Listed below are the maximum gap near the Fermi level and maximum atomic spin moment of 16 point defects in crystals that contain sulfur, as calculated with HSE06@PBE in GPAW. For the geometry, we used structures that had already been relaxed with PBE.

```
crystal    crystal structure                                                                   defect  max. gap near the Fermi level (eV)  max. spin moment of an atom (μB)
Si4SN4O                   Cm                                N vacancy (site 2 of 2), cell of 29 atoms                                1.77                              0.17
Li4SiGeS6                 Cm                                               Zn-doped, cell of 36 atoms                                1.85                              0.16
GaInS3                    Cm                                                                 16.7% Cd                                1.23                              0.28
HfSnS4                   I-4                                               Mo-doped, cell of 30 atoms                                1.36                              1.29
La2PbS4                I-42d                                               Sb-doped, cell of 28 atoms                                1.59                              0.25
SnPS3                      –                                        Ga-doped, sheet, cell of 30 atoms                                0.78                              0.22
ZnGa2S4                  I-4                                               Pb-doped, cell of 35 atoms                                1.32                              0.11
KSbP2S7                   C2                                              P vacancy, cell of 32 atoms                                1.31                              0.16
Ga2S3                     Cc                               Ga vacancy (site 1 of 2), cell of 29 atoms                                1.74                              0.18
Sr2SnS4                 Ama2                               Sr vacancy (6-fold site), cell of 27 atoms                                2.13                              0.25
Ga2SeS                     –  Se-on-Ga antisite (next to 1 Ga, 1 S and 2 Se), sheet, cell of 36 atoms                                1.00                              0.23
CsHSO4                P2_1/c                                                F-doped, cell of 28 atoms                                2.91                              0.23
Zn2SeS                 P-4m2                                       Zn-on-S antisite, cell of 32 atoms                                1.55                              0.23
Al2S3                   P6_1                                                P-doped, cell of 30 atoms                                1.70                              0.25
W2MoSeS5                   –                                        Br-doped, sheet, cell of 27 atoms                                1.18                              0.36
Li2S                    Immm       P-doped, +3.6% biaxial strain in the (110) plane, cell of 48 atoms                                2.21                              0.25
```

The largest maximum atomic spin moment in the table belongs to Mo-doped HfSnS4, with 1.29 μB, and the smallest to Pb-doped ZnGa2S4, with 0.11 μB. In this table, the maximum gap near the Fermi level and the maximum atomic spin moment show no clear relation. Among the entries, 3 crystals contain tin. Their maximum atomic spin moment averages 0.59 μB, and that of the other crystals 0.22 μB.